This table contains lattice parameter a and density of 8 crystals of the Cu3Au type that contain osmium. The values come from PBE calculations run in VASP. The mean atomic mass is not a calculated result. It follows from the chemical formula.

```
crystal  a (Å)  mean atomic mass (u)  density (g/cm³)
OsH3     2.859                 48.31             13.7
Ni3Os    3.610                 91.58             12.9
Al3Os    3.869                 67.79              7.8
GaOs3    3.878                160.10             18.2
CsOs3    4.140                175.90             16.4
RbOs3    4.146                164.04             15.3
BaOs3    4.228                177.00             15.6
Ba3Os    5.205                150.56              7.1
```

A higher mean atomic mass mostly goes with a larger lattice parameter a in this table. CsOs3 and Ba3Os do not follow this tendency. CsOs3 has the higher mean atomic mass (175.90 u against 150.56 u), but its lattice parameter a is smaller (4.140 Å against 5.205 Å). Ba3Os has the largest lattice parameter a, at 5.205 Å. OsH3 has the smallest, at 2.859 Å.